We look at 8 crystals that contain beryllium in this table. The band gaps were calculated with G0W0@LDA, using ABINIT. The crystal structures were relaxed beforehand with a different method, PBEsol. Mean atomic mass comes straight from the chemical formula, not from the calculations.

```
crystal             band gap (eV)  mean atomic mass (u)
BeO (wurtzite)               10.7                  12.5
MgBe2N2 (P-3m1)               5.9                  14.1
CaBe2N2 (P-3m1)               3.6                  17.2
ZnBe2N2 (P-3m1)               4.8                  22.3
Be2CdN2 (P-3m1)               2.5                  31.7
Zn2BeSeS2 (P3m1)              2.9                  47.1
BeTe (zinc blende)            2.8                  68.3
BeCd2Se3 (P3m1)               1.6                  78.5
```

The mean atomic mass and the band gap mostly move in opposite directions here. Where the mean atomic mass is higher, the band gap is usually smaller. Compare ZnBe2N2 with CaBe2N2. The mean atomic mass is 22.3 u for ZnBe2N2 and 17.2 u for CaBe2N2. By the tendency, you would expect the opposite of what we find: the band gap of ZnBe2N2 is larger, 4.8 eV against 3.6 eV.